Crystals of space group P-62m that contain silicon: density, lattice parameter c and mean nearest-neighbour distance

We calculated the density, lattice parameter c and mean nearest-neighbour distance of 7 crystals of space group P-62m that contain silicon with HISS, using the unnamed plane-wave code. The table collects the results.

```
crystal  density (g/cm³)   c (Å)  mean nearest-neighbour distance (Å)
TaMoSi             11.28  3.2883                               2.5415
HfMoSi             10.29  3.4006                               2.6070
TiTaSi              9.23  3.5523                               2.5532
HfTiSi              8.31  3.6644                               2.6335
NbMoSi              7.99  3.3063                               2.5431
TiNbSi              6.02  3.5561                               2.5604
ZrTiSi              5.35  3.6986                               2.6509
```

Crystals with a larger mean nearest-neighbour distance mostly have a larger lattice parameter c too. Compare HfMoSi and TiTaSi. The mean nearest-neighbour distance of HfMoSi is larger, 2.6070 Å against 2.5532 Å, but its lattice parameter c is smaller: 3.4006 Å against 3.5523 Å. The lattice parameter c ranges from 3.2883 Å for TaMoSi up to 3.6986 Å for ZrTiSi.